Below are density of states near the Fermi level and degree of spin polarisation near the Fermi level for 7 elemental crystals. Every value is a calculated result. The calculations used WC and were run in FLEUR. Before these calculations, the structures had been relaxed with PBEsol.

| crystal | structure | DOS within 0.2 eV of the Fermi level (states/eV per atom) | degree of spin polarisation (%) |
|---|---|---|---|
| Co | hcp | 0.8 | 60.4 |
| Co | P6_3/mmc | 0.9 | 64.0 |
| Co | fcc | 1.1 | 73.3 |
| Ni | fcc | 1.6 | 78.9 |
| Ni | hcp | 2.0 | 82.3 |
| Er | fcc | 15.1 | 92.6 |
| Er | hcp | 15.9 | 94.0 |

Sorting the table by density of states near the Fermi level also sorts it by degree of spin polarisation near the Fermi level. No crystal is out of place. Averaged over the 3 crystals that contain cobalt, the density of states near the Fermi level is 0.9 states/eV per atom. Averaged over the others, it is 8.7 states/eV per atom.